## Elastic constant C33 and density of crystals of space group R-3m

Listed below are the elastic constant C33 and density of 17 crystals of space group R-3m. All values were obtained from calculations with PET-OMAD-S+D3(BJ) in UPET 0.3.1.

```
crystal    C33 (GPa)  density (g/cm³)
Hf3Ge3N8       446.5              9.0
ZnGeN2         446.7              7.4
Sb2Se3          68.5              6.4
YScGa2N4       374.6              6.4
SiGe5N8        616.0              6.3
ZnSiN2         551.7              6.1
LaOF           188.5              6.0
ScGaN2         411.3              5.9
Y3Sc2N5        363.4              5.6
Si3Ge3N8       636.5              5.5
ScAl2GaN4      547.2              5.1
Sb2S3           60.4              5.1
YScAl2N4       479.5              5.0
Sc6GaN7        429.0              4.9
YSc6N7         423.6              4.8
Sc5Al2N7       460.2              4.4
MgCl2           26.9              2.5
```

The density and the elastic constant C33 do not appear to be related in any clear way here. The lowest elastic constant C33 is obtained for MgCl2, with 26.9 GPa, and the highest for Si3Ge3N8, with 636.5 GPa.

Whether each of these crystals can actually be made is not established by such calculations. Some are known only on paper.